## Crystals of space group R-3: density, band gap and mean nearest-neighbour distance

Below are the density, band gap and mean nearest-neighbour distance of 10 crystals of space group R-3. They come from LDA calculations in CP2K. The column for mean atomic mass is derived from the formula rather than calculated.

| crystal | density (g/cm³) | band gap (eV) | mean atomic mass (u) | mean nearest-neighbour distance (Å) |
|---|---|---|---|---|
| Na2MgC2O6 | 2.9 | 4.43 | 17.3 | 1.537 |
| ScAl3O6 | 3.9 | 5.07 | 22.2 | 1.867 |
| Al10CoMo | 4.1 | 0.00 | 35.4 | 2.624 |
| KSbO3 | 4.6 | 2.71 | 41.8 | 2.117 |
| GaInO3 | 7.0 | 1.71 | 46.5 | 1.978 |
| La2ZrZnO6 | 6.9 | 3.88 | 53.0 | 2.118 |
| Y2SnPbO6 | 6.8 | 3.06 | 60.0 | 2.128 |
| La2AlBiO6 | 7.5 | 1.74 | 61.0 | 2.047 |
| CrSnTe3 | 6.5 | 0.00 | 110.7 | 2.722 |
| SbI3 | 5.4 | 1.89 | 125.6 | 2.998 |

Crystals with a higher mean atomic mass tend to have a larger mean nearest-neighbour distance. An exception is La2AlBiO6. Its mean atomic mass of 61.0 u is higher than the 35.4 u of Al10CoMo. Its mean nearest-neighbour distance of 2.047 Å is smaller than the 2.624 Å of Al10CoMo. The largest mean nearest-neighbour distance in the table belongs to SbI3 (2.998 Å). The smallest mean nearest-neighbour distance belongs to Na2MgC2O6 (1.537 Å).